**Computed values: density of states near the Fermi level and mean nearest-neighbour distance of crystals that contain indium**

Below are the density of states near the Fermi level and mean nearest-neighbour distance of 7 crystals that contain indium. We calculated them with r2SCAN+rVV10, using VASP 6.6.1.

```
crystal	structure	DOS within 0.2 eV of the Fermi level (states/eV per atom)	mean nearest-neighbour distance (Å)
Ga3InAsN3	P3m1	0.071	2.041
InBN2	P-6m2	0.112	1.898
InB2SbN2	P3m1	0.123	1.875
InBPN	P3m1	0.182	2.115
GaInAsN	P3m1	0.234	2.240
InAu	rock salt	0.327	2.826
AlInAs2	P4/mmm	0.487	2.736
```

On the whole, a crystal with a higher density of states near the Fermi level also has a larger mean nearest-neighbour distance. This is a tendency, not a law. InB2SbN2 and Ga3InAsN3 break the pattern. With 0.123 states/eV per atom against 0.071 states/eV per atom, InB2SbN2 has the higher density of states near the Fermi level. Its mean nearest-neighbour distance of 1.875 Å is smaller than the 2.041 Å of Ga3InAsN3.